# Notes on films with (11-20) faces that contain tin: band gap, work function, mean nearest-neighbour distance and surface energy

Below you find the band gap, work function, mean nearest-neighbour distance and surface energy for 10 films with (11-20) faces that contain tin. The numbers are calculated values. We used PBEsol in GPAW.

| crystal | crystal structure | film | band gap (eV) | work function (eV) | mean nearest-neighbour distance (Å) | surface energy (J/m²) |
|---|---|---|---|---|---|---|
| Si4Ge2SnC3(11-20) | P3m1 | 5.2 Å | 0.000 | 4.68 | 1.980 | 0.925 |
| NiAuPdSn(11-20) | P3m1 | 4.0 Å | 0.000 | 4.69 | 2.511 | 1.128 |
| SnGeSiC(11-20) | R3m | 9.3 Å | 0.000 | 4.54 | 2.059 | 1.186 |
| AuPdSn2(11-20) | P-3m1 | 4.2 Å | 0.000 | 4.42 | 2.687 | 0.836 |
| SnPbSe2(11-20) | R-3m | 6.4 Å | 0.000 | 4.19 | 2.885 | 0.556 |
| K2Sn2TeC(11-20) | P3m1 | 3.8 Å | 0.000 | 3.02 | 2.720 | 0.184 |
| CdSn2As2(11-20) | R-3m | 4.0 Å | 0.000 | 4.47 | 2.636 | 0.548 |
| CuAuSn2(11-20) | P-3m1 | 4.2 Å | 0.000 | 4.55 | 2.605 | 0.826 |
| BaSn5(11-20) | P6/mmm | 8.0 Å | 0.000 | 3.73 | 3.159 | 0.563 |
| LiSn2As2(11-20) | R-3m | 4.0 Å | 0.000 | 4.14 | 2.644 | 0.603 |

Crystals with a larger work function tend to have a smaller mean nearest-neighbour distance. NiAuPdSn(11-20) and Si4Ge2SnC3(11-20) break the pattern. NiAuPdSn(11-20) has the larger work function, at 4.69 eV against 4.68 eV. Its mean nearest-neighbour distance, 2.511 Å, is larger than the 1.980 Å of Si4Ge2SnC3(11-20).